Calculated formation energy, maximum zone-centre phonon frequency without LO shift and minimum optical phonon frequency for crystals of space group Pm that contain nitrogen

The table lists the formation energy, maximum zone-centre phonon frequency without LO shift and minimum optical phonon frequency of 12 crystals of space group Pm that contain nitrogen, calculated with PET-MAD-S 1.6 in UPET. The mean atomic mass is not a calculated result. It follows directly from the chemical formula.

```
crystal,formation energy (eV/atom),"max. phonon at Γ, no LO shift (cm⁻¹)",mean atomic mass (u),min. optical phonon at Γ (cm⁻¹)
Hf2TaCN2,-1.49,644.43,96.33,93.76
Zr3TiN2,-1.41,532.48,58.26,68.26
YAl4Ga3N8,-1.20,816.21,32.38,94.52
YAlGa2N4,-1.05,751.81,38.92,126.42
Hf3Ge3N8,-0.90,905.25,61.82,48.80
Nb3Ga3N8,-0.76,902.88,42.85,85.79
Al2Ga2SbN3,-0.54,799.64,44.65,88.36
ScIn2BN4,-0.48,1028.06,42.68,-547.94
NbW2CN2,-0.44,715.05,83.44,131.35
AlIn2AsN4,-0.17,765.00,48.45,79.48
In3BN4,-0.05,1046.56,51.41,-474.91
Si3Pb3N8,0.05,1008.66,58.42,-67.50
```

The minimum optical phonon frequency ranges from -547.94 cm⁻¹ for ScIn2BN4 to 131.35 cm⁻¹ for NbW2CN2. As a rule, a higher minimum optical phonon frequency goes with a lower maximum zone-centre phonon frequency without LO shift, though not in every case.

The tendency does not hold for YAl4Ga3N8 and Zr3TiN2. The minimum optical phonon frequency of YAl4Ga3N8, 94.52 cm⁻¹, is higher than that of Zr3TiN2, 68.26 cm⁻¹, but its maximum zone-centre phonon frequency without LO shift, 816.21 cm⁻¹, is higher than the 532.48 cm⁻¹ of Zr3TiN2. Averaged over the 3 crystals that contain indium, the minimum optical phonon frequency is -314.46 cm⁻¹, compared with 74.42 cm⁻¹ for the rest. A negative value in the phonon table is an imaginary frequency. It follows that the structure is not stable in the form considered.